The table below collects the density and mean nearest-neighbour distance of 16 crystals of two elements, all of which were calculated with RPBE in SIESTA 5.4.2.

```
crystal               density (g/cm³)  mean nearest-neighbour distance (Å)
Ba2Sn (Pnma)                    4.711                               3.5864
Mg5Cd (P-62m)                   2.845                               3.1592
LaHg2 (P6/mmm)                 11.143                               3.0734
LaPd5 (P6/mmm)                  9.614                               2.7988
GaSb (wurtzite)                 5.043                               2.7332
CoW (Pmma)                     15.105                               2.6188
Si2Pb (P3m1)                    5.189                               2.5607
SiSn (Cm)                       4.273                               2.5384
La2O3 (P-3m1)                   6.322                               2.4639
GaP (wurtzite)                  3.838                               2.4160
Au2S3 (Fdd2)                    7.210                               2.4126
PdS (P4_2/m)                    6.294                               2.3747
Co2Si (antifluorite)            6.432                               2.3044
CoO (R-3m)                      6.477                               2.1331
Ti2O3 (R-3c)                    4.423                               2.0334
KC8 (Fddd)                      1.874                               1.6364
```

Of all the crystals listed, CoW shows the highest density (15.105 g/cm³), while the lowest density belongs to KC8 (1.874 g/cm³). For the crystals considered here, knowing the mean nearest-neighbour distance says little about the density, as no consistent relation between them can be seen. The 3 crystals that contain cobalt have a mean density of 9.338 g/cm³, while the remaining ones have a mean of 5.598 g/cm³. The densities obtained here are likely to be slightly too low, since RPBE usually gives volumes slightly larger than measured.